Listed here are 9 crystals of space group Pm together with their formation energy and volume per atom. The values come from PBE+D3(BJ) calculations run in VASP. Unlike the other columns, the mean atomic mass is taken from the formula, not calculated.

```
crystal     formation energy (eV/atom)  volume per atom (Å³)  mean atomic mass (u)
AlInSbN                         -0.135                 19.80                 69.39
W3MoTe4S4                       -0.390                 21.32                107.18
Ti4TeSe6S                       -0.975                 21.40                 68.75
VSnSe3S                         -0.495                 21.93                 73.10
TaPtTe2Se2                      -0.370                 23.20                131.53
Hf4TeSe6S                       -1.310                 24.52                112.29
Zr4TeSe6S                       -1.176                 24.70                 83.20
ZrHfTe2SeS                      -1.173                 25.84                105.99
Mg2PbIBr5                       -1.431                 30.42                 86.91
```

Crystals with a higher formation energy tend to have a smaller volume per atom. Compare TaPtTe2Se2 with Ti4TeSe6S: the formation energy is -0.370 eV/atom for TaPtTe2Se2 and -0.975 eV/atom for Ti4TeSe6S, so TaPtTe2Se2 has the higher formation energy. Its volume per atom, however, is larger, 23.20 Å³ against 21.40 Å³. The volume per atom is largest for Mg2PbIBr5 and smallest for AlInSbN, with values of 30.42 Å³ and 19.80 Å³.